The table lists mean nearest-neighbour distance, density and minimum direct gap for 9 crystals of space group C2/m that contain oxygen, calculated with LAK in VASP.

| crystal | mean nearest-neighbour distance (Å) | density (g/cm³) | minimum direct gap (eV) |
|---|---|---|---|
| Si3GeO8 | 1.775 | 4.8 | 5.11 |
| Li5TaO5 | 1.969 | 4.5 | 4.59 |
| La2LuAlO6 | 2.053 | 7.3 | 4.50 |
| Si3SnO8 | 1.807 | 5.2 | 4.50 |
| NbAlO4 | 1.862 | 4.3 | 4.33 |
| ZrHf3O8 | 2.094 | 8.2 | 4.28 |
| WPb2O5 | 1.995 | 7.8 | 3.59 |
| HfTiSn2O8 | 2.021 | 6.8 | 2.69 |
| ZnPb2O3 | 2.125 | 7.1 | 2.20 |

In most cases, the minimum direct gap decreases as the mean nearest-neighbour distance increases. Against this tendency, La2LuAlO6 has a larger mean nearest-neighbour distance than WPb2O5 (2.053 Å against 1.995 Å) and still a larger minimum direct gap (4.50 eV against 3.59 eV). The mean nearest-neighbour distance ranges from 1.775 Å for Si3GeO8 to 2.125 Å for ZnPb2O3.